The table lists the density of states near the Fermi level and mean nearest-neighbour distance of 20 single layers that contain sulfur, calculated with PBEsol in Quantum ESPRESSO 7.5.

| crystal | DOS within 0.2 eV of the Fermi level (states/eV per atom) | mean nearest-neighbour distance (Å) |
|---|---|---|
| SrHfS6 | 0.312 | 2.6042 |
| ZrPbSe2S2 | 0.228 | 2.5975 |
| HfTaTe2S2 | 0.512 | 2.5888 |
| CdSnS3 | 0.321 | 2.5435 |
| PtTeS | 1.160 | 2.5122 |
| TaNbSe2S2 | 0.513 | 2.4967 |
| NbSnS4 | 0.495 | 2.4923 |
| Ge2Se3S | 0.255 | 2.4850 |
| NbWSe3S | 0.643 | 2.4795 |
| TiSnS4 | 0.144 | 2.4571 |
| Re2Se3S | 0.229 | 2.4354 |
| GaAgSeS | 0.680 | 2.4153 |
| Ti3SeS5 | 0.192 | 2.4098 |
| VWSe3S | 0.658 | 2.4095 |
| NbMoS4 | 0.479 | 2.4088 |
| Re2WS6 | 0.817 | 2.3923 |
| Pt2WS6 | 0.618 | 2.3842 |
| TiMo2S6 | 0.225 | 2.3808 |
| VS2 | 0.765 | 2.3344 |
| NiSBr | 0.643 | 2.2736 |

PtTeS has the highest density of states near the Fermi level in the table, 1.160 states/eV per atom. TiSnS4 has the lowest density of states near the Fermi level, 0.144 states/eV per atom. No clear link between mean nearest-neighbour distance and density of states near the Fermi level appears in these data. The 3 crystals that contain titanium have a mean density of states near the Fermi level of 0.187 states/eV per atom, the others one of 0.549 states/eV per atom.